Density and volume per atom for a set of crystals that contain niobium

The table below lists the density and volume per atom of 11 crystals that contain niobium, as calculated with PET-OMAD-S in UPET. The mean atomic mass is included for reference. It is derived from the composition, not calculated.

| crystal | structure | density (g/cm³) | mean atomic mass (u) | volume per atom (Å³) |
|---|---|---|---|---|
| Nb2W3 | Fmmm | 14.95 | 147.5 | 16.4 |
| NbW2 | cubic Laves | 14.91 | 153.5 | 17.1 |
| TiTa2NbN4 | P2/m | 11.32 | 69.8 | 10.2 |
| Nb6PdPt | P4/mmm | 10.61 | 107.4 | 16.8 |
| Ta3Nb3P4N2 | C2 | 9.63 | 81.1 | 14.0 |
| Ta2NbVN4 | P3m1 | 9.55 | 70.2 | 12.2 |
| Nb2Se3 | P2_1/m | 7.15 | 84.5 | 19.6 |
| TaNbSe8 | P422 | 6.85 | 90.6 | 22.0 |
| Ti5Nb2N7 | C2/m | 6.43 | 37.4 | 9.7 |
| Zr2TiNbSi4 | Pm | 5.63 | 54.4 | 16.1 |
| Sc3NbN4 | Pm-3m | 5.47 | 35.5 | 10.8 |

Among the crystals listed, TaNbSe8 has the largest volume per atom, at 22.0 Å³, and Ti5Nb2N7 the smallest, at 9.7 Å³. Taken as a whole, the data suggest that a higher mean atomic mass is usually accompanied by a larger volume per atom. The tendency does not hold for Nb2W3 and Nb2Se3. With a mean atomic mass of 147.5 u, Nb2W3 exceeds Nb2Se3 (84.5 u) in this respect, but its volume per atom of 16.4 Å³ is smaller than that of Nb2Se3, which is 19.6 Å³. For the subset of 5 crystals that contain nitrogen, the average volume per atom amounts to 11.4 Å³, whereas the other crystals give an average of 18.0 Å³.